Calculated mean nearest-neighbour distance and elastic constant C13 for crystals of space group P3m1

The table holds calculated mean nearest-neighbour distance and elastic constant C13 for 17 crystals of space group P3m1. All runs used PBE in VASP 6.6.1.

| crystal | mean nearest-neighbour distance (Å) | C13 (GPa) |
|---|---|---|
| MgSnN2 | 2.07 | 63 |
| LiAgF2 | 1.95 | 36 |
| ScAlIn2N4 | 2.05 | 96 |
| Mg2PCl | 2.51 | 23 |
| Ga3AlAs4 | 2.48 | 25 |
| Zn2HgTe2S | 2.56 | 28 |
| Al2Ga3InSb6 | 2.70 | 23 |
| BaZn2TeC | 2.43 | 31 |
| Si3Sn | 2.44 | 28 |
| MgZn2HgO4 | 2.02 | 83 |
| HfMoC | 2.19 | 121 |
| TiAlAg | 2.84 | 59 |
| MgCd3Te4 | 2.85 | 23 |
| Zn2SeS | 2.39 | 35 |
| Mg2PBr | 2.58 | 22 |
| Zn2CdHgS4 | 2.43 | 40 |
| Zn3Te2Se | 2.58 | 26 |

The mean nearest-neighbour distance and the elastic constant C13 tend to move in opposite directions in this table. TiAlAg and Ga3AlAs4 do not fit the tendency. With 2.84 Å against 2.48 Å, TiAlAg has the larger mean nearest-neighbour distance, while its elastic constant C13 of 59 GPa is higher than the 25 GPa of Ga3AlAs4.